### Calculated maximum gap near the Fermi level and maximum atomic spin moment of point defects in crystals that contain oxygen

Below are the maximum gap near the Fermi level and maximum atomic spin moment of 12 point defects in crystals that contain oxygen. The values come from PBE calculations done in CP2K, not from measurement. We did not relax the structures with the same method: that step was done with r2SCAN.

| crystal | crystal structure | defect | max. gap near the Fermi level (eV) | max. spin moment of an atom (μB) |
|---|---|---|---|---|
| WMoO6 | P4cc | Mo vacancy, cell of 31 atoms | 0.4 | 0.000 |
| ZrO2 | P4_2/nmc | Y-doped, cell of 24 atoms | 4.1 | 0.078 |
| CaCO3 | R-3c | Ca vacancy, cell of 39 atoms | 5.1 | 0.176 |
| Ag2ReTcO8 | I-4 | Ag vacancy (site 1 of 2), cell of 23 atoms | 1.9 | 0.210 |
| Mg2SiSnO6 | R3 | B-doped, cell of 40 atoms | 3.0 | 0.273 |
| CaSeO4 | I4_1/a | F-doped, cell of 24 atoms | 2.5 | 0.309 |
| Ta2O5 | C2/m | 25% Sn | 2.4 | 0.552 |
| YNbO4 | P2/c | Y vacancy, cell of 23 atoms | 2.4 | 0.570 |
| ScAl2BiO6 | R3 | Sn-doped, cell of 40 atoms | 1.3 | 0.593 |
| B3BiO6 | C2 | Sn-doped, cell of 40 atoms | 1.7 | 0.622 |
| ZrHfO4 | I4_1/a | Hf vacancy, cell of 23 atoms | 3.3 | 0.808 |
| Ta3VO10 | Amm2 | Mo-doped, cell of 42 atoms | 2.0 | 0.924 |

No clear tendency links the maximum gap near the Fermi level to the maximum atomic spin moment in this table. At the top of the range in maximum gap near the Fermi level sits the Ca vacancy in CaCO3 with 5.1 eV, and at the bottom the Mo vacancy in WMoO6 with 0.4 eV.